The table below gives the calculated isotopically pure lattice thermal conductivity at 300 K, mean nearest-neighbour distance and density of 8 crystals that contain magnesium, obtained with PET-OMAD-S+D3(BJ) in UPET 0.3.1.

```
crystal   structure  lattice thermal conductivity at 300 K, single isotopes (W/(m K))  mean nearest-neighbour distance (Å)  density (g/cm³)
BaMg2Sb2      P-3m1                                                               6.7                               2.9591              4.7
CaMg2Sb2      P-3m1                                                               6.3                               2.8704              4.2
Mg8Se5S3     I4/mmm                                                               8.9                               2.6262              3.9
MgZn5Te6       Pmm2                                                              10.2                               2.6097              5.6
MgS       rock salt                                                              26.8                               2.5560              2.8
Ba2MgWO6      Fm-3m                                                               7.6                               2.1248              7.4
MgO       rock salt                                                              72.2                               2.0906              3.7
MgZnO2       P6_3mc                                                              38.8                               1.9597              4.3
```

Of these crystals, MgO has the highest isotopically pure lattice thermal conductivity at 300 K, at 72.2 W/(m K), whilst CaMg2Sb2 has the lowest isotopically pure lattice thermal conductivity at 300 K, at 6.3 W/(m K). In most cases a crystal with a larger mean nearest-neighbour distance has a lower isotopically pure lattice thermal conductivity at 300 K.

One exception is MgZn5Te6, whose mean nearest-neighbour distance of 2.6097 Å is larger than the 2.1248 Å of Ba2MgWO6, whilst its isotopically pure lattice thermal conductivity at 300 K, 10.2 W/(m K), is higher than 7.6 W/(m K). The mean nearest-neighbour distance hardly separates Ba2MgWO6 (2.1248 Å) from MgO (2.0906 Å), yet their isotopically pure lattice thermal conductivities at 300 K are 7.6 W/(m K) and 72.2 W/(m K). The 3 crystals that contain oxygen have a mean isotopically pure lattice thermal conductivity at 300 K of 39.5 W/(m K), against 11.8 W/(m K) for the rest.